The table collects calculated effective hole mass and density for 12 crystals that contain zirconium. The method was PBE+D3(BJ), and the program VASP 6.6.1.

| crystal | structure | hole mass (mₑ) | density (g/cm³) |
|---|---|---|---|
| ZrHf3Se2S6 | Cm | 0.265 | 6.057 |
| Zr5Se2S8 | P-3m1 | 0.316 | 4.322 |
| Zr4SeS7 | Pm | 0.340 | 4.112 |
| Zr2PtSnS8 | C2/m | 0.523 | 4.935 |
| ZrGePb2O6 | Pmm2 | 0.535 | 8.125 |
| ZrHf2TiS8 | C2/m | 0.587 | 5.012 |
| ZrHfI8 | P2 | 0.626 | 5.372 |
| Zr2HfSnS8 | Cm | 0.638 | 4.615 |
| ZrHfS4 | P2_1/m | 0.640 | 5.087 |
| ZrHf2S6 | R-3 | 0.641 | 5.471 |
| ZrHf3S8 | C2/m | 0.649 | 5.662 |
| ZrNCl | R-3m | 0.914 | 4.533 |

In this table, effective hole mass and density show no clear relation to each other. The highest density in the table belongs to ZrGePb2O6, at 8.125 g/cm³, and the lowest to Zr4SeS7, at 4.112 g/cm³.

Calculations of this kind do not show whether all of these crystals can actually be made, and some of them exist only on paper.